We calculated the mean nearest-neighbour distance and density of 18 crystals of three elements with SevenNet-0, using SevenNet, and list them in the following table.

```json
[
  {"crystal": "SnSiO4", "structure": "R-3m", "mean nearest-neighbour distance (Å)": 1.694, "density (g/cm³)": 2.6},
  {"crystal": "LiAlO2", "structure": "P3m1", "mean nearest-neighbour distance (Å)": 1.786, "density (g/cm³)": 2.6},
  {"crystal": "ThTi2O6", "structure": "C2/m", "mean nearest-neighbour distance (Å)": 1.953, "density (g/cm³)": 5.9},
  {"crystal": "ZnSnO2", "structure": "Pm", "mean nearest-neighbour distance (Å)": 2.022, "density (g/cm³)": 5.7},
  {"crystal": "ZnNi3N", "structure": "Pm-3m", "mean nearest-neighbour distance (Å)": 2.028, "density (g/cm³)": 8.1},
  {"crystal": "Ta2NbN3", "structure": "P3", "mean nearest-neighbour distance (Å)": 2.104, "density (g/cm³)": 11.9},
  {"crystal": "HgPdO2", "structure": "Pmna", "mean nearest-neighbour distance (Å)": 2.107, "density (g/cm³)": 9.4},
  {"crystal": "HfTaN2", "structure": "P-6m2", "mean nearest-neighbour distance (Å)": 2.231, "density (g/cm³)": 14.4},
  {"crystal": "Hf4CN2", "structure": "I4/mmm", "mean nearest-neighbour distance (Å)": 2.250, "density (g/cm³)": 13.1},
  {"crystal": "CuPSe2", "structure": "R3m", "mean nearest-neighbour distance (Å)": 2.333, "density (g/cm³)": 4.6},
  {"crystal": "GaAlP2", "structure": "Cm", "mean nearest-neighbour distance (Å)": 2.380, "density (g/cm³)": 3.2},
  {"crystal": "Ga3As2P", "structure": "Cc", "mean nearest-neighbour distance (Å)": 2.422, "density (g/cm³)": 4.8},
  {"crystal": "TlCuSe2", "structure": "I-42d", "mean nearest-neighbour distance (Å)": 2.514, "density (g/cm³)": 6.6},
  {"crystal": "Al2SbAs", "structure": "R3m", "mean nearest-neighbour distance (Å)": 2.521, "density (g/cm³)": 3.9},
  {"crystal": "MnCoSn2", "structure": "Imm2", "mean nearest-neighbour distance (Å)": 2.624, "density (g/cm³)": 8.0},
  {"crystal": "HfRuSe4", "structure": "P4/mmm", "mean nearest-neighbour distance (Å)": 2.700, "density (g/cm³)": 7.9},
  {"crystal": "Ta2CuRh", "structure": "I4/mmm", "mean nearest-neighbour distance (Å)": 2.799, "density (g/cm³)": 14.1},
  {"crystal": "CsSnBr3", "structure": "cubic perovskite", "mean nearest-neighbour distance (Å)": 3.192, "density (g/cm³)": 4.0}
]
```

Grouping the crystals by whether they contain tantalum gives a mean density of 13.5 g/cm³ for the 3 that do and 6.0 g/cm³ for the others. The values of density scatter without a clear dependence on mean nearest-neighbour distance.